# A table of crystals that contain nitrogen with their band gap, volume per atom and estimated Vickers hardness

The table below lists the band gap, volume per atom and estimated Vickers hardness of 8 crystals that contain nitrogen, as calculated with r2SCAN in the unnamed code.

| crystal | structure | band gap (eV) | volume per atom (Å³) | estimated Vickers hardness (GPa) |
|---|---|---|---|---|
| Si3Sn3N8 | Imm2 | 1.987 | 10.695 | 17.9 |
| Si2GeSn3N8 | Cm | 1.605 | 10.982 | 18.2 |
| SiGe2Sn3N8 | Cm | 1.127 | 11.275 | 19.7 |
| Ge3Sn3N8 | Imm2 | 0.930 | 11.577 | 18.9 |
| Ga2In5N7 | R3m | 0.174 | 14.387 | 9.4 |
| Al3AsN2 | I-4m2 | 0.000 | 13.663 | 11.1 |
| In3AsN2 | I-4m2 | 0.000 | 19.212 | 4.9 |
| Ga3AsN2 | I-4m2 | 0.000 | 14.554 | 10.5 |

On the whole, crystals with a larger volume per atom have a lower estimated Vickers hardness. One exception is SiGe2Sn3N8. Its volume per atom of 11.275 Å³ exceeds the 10.695 Å³ of Si3Sn3N8, while its estimated Vickers hardness, at 19.7 GPa, is higher than that of Si3Sn3N8, at 17.9 GPa. The highest estimated Vickers hardness in the table belongs to SiGe2Sn3N8 (19.7 GPa), the lowest to In3AsN2 (4.9 GPa). The estimated Vickers hardness decreases steadily along Al3AsN2 11.1 GPa, Ga3AsN2 10.5 GPa, In3AsN2 4.9 GPa, where one element is replaced by the next one down its group. For the 4 crystals that contain tin, the mean estimated Vickers hardness amounts to 18.7 GPa, compared with 9.0 GPa for the remainder of the table.